Overview of density, formation energy and lattice parameter a for crystals of space group P2_1 that contain sulfur

I've put the density, formation energy and lattice parameter a of 6 crystals of space group P2_1 that contain sulfur into the table below. The figures come from PET-MAD-S 1.6 calculations run in UPET.

```
crystal   density (g/cm³)  formation energy (eV/atom)  a (Å)
Ru2PS2Br              6.4                     −0.5092  5.801
In4TeS3               5.2                     −0.6125  6.348
NaAgGeS3              3.5                     −0.6517  7.148
LiAgGeS3              3.7                     −0.6887  6.796
KAgGeS3               3.4                     −0.7113  7.074
Zr2Se3S               5.4                     −1.5398  6.434
```

If you compare two crystals, the one with the larger lattice parameter a usually has the lower density. The trend breaks down for NaAgGeS3 and KAgGeS3. Although NaAgGeS3 has the larger lattice parameter a of the two (7.148 Å and 7.074 Å), its density is higher than that of KAgGeS3 (3.5 g/cm³ and 3.4 g/cm³). The mean lattice parameter a is 7.006 Å for the 3 crystals that contain germanium and 6.194 Å for all the others.